### Poisson's ratio and birefringence of crystals of space group I-4m2 that contain oxygen from calculation

We calculate the Poisson's ratio and birefringence of 11 crystals of space group I-4m2 that contain oxygen with PBEsol, using VASP, and collect the results in the table below.

```
crystal,Poisson's ratio,"birefringence, extraordinary less ordinary index"
LuYV2O8,0.3354,0.20
LaNbSiGeO8,0.3602,0.14
YScP2O8,0.2987,0.13
LaNbGe2O8,0.3379,0.13
LaYP2O8,0.3404,0.11
Hf2SiGeO8,0.3063,0.09
ZrHfSiGeO8,0.3080,0.08
Zr2SiGeO8,0.3104,0.08
ScNbSiGeO8,0.3093,0.08
Ti2SiGeO8,0.3230,0.02
NbGaO4,0.3766,-0.02
```

Of all entries, NbGaO4 shows the highest Poisson's ratio (0.3766) and YScP2O8 the lowest (0.2987). In this table the birefringence does not follow the Poisson's ratio in any clear way. The mean Poisson's ratio is 0.3460 for the 4 crystals that contain niobium and 0.3175 for the rest.